For 9 crystals of space group Fd-3m that contain fluorine, formation energy and lattice parameter a were calculated with PBE+U using VASP. The results are given below.

```json
[
  {"crystal": "Mg2Co2OF6", "formation energy (eV/atom)": -2.723, "a (Å)": 10.04},
  {"crystal": "Fe2Hg2OF6", "formation energy (eV/atom)": -2.025, "a (Å)": 10.72},
  {"crystal": "Mg2Fe2OF6", "formation energy (eV/atom)": -2.832, "a (Å)": 10.12},
  {"crystal": "Zn2Fe2OF6", "formation energy (eV/atom)": -2.288, "a (Å)": 10.18},
  {"crystal": "Ta2Co2O6F", "formation energy (eV/atom)": -2.430, "a (Å)": 10.09},
  {"crystal": "CsNi2F6", "formation energy (eV/atom)": -2.378, "a (Å)": 10.30},
  {"crystal": "Ni2Hg2OF6", "formation energy (eV/atom)": -1.908, "a (Å)": 10.51},
  {"crystal": "KCrF4", "formation energy (eV/atom)": -2.732, "a (Å)": 10.86},
  {"crystal": "CsMn2F6", "formation energy (eV/atom)": -2.969, "a (Å)": 10.77}
]
```

Sorting the entries by lattice parameter a does not produce any recognizable order in formation energy. Averaged over the 6 crystals that contain oxygen, the lattice parameter a is 10.28 Å. Averaged over the rest, it is 10.64 Å.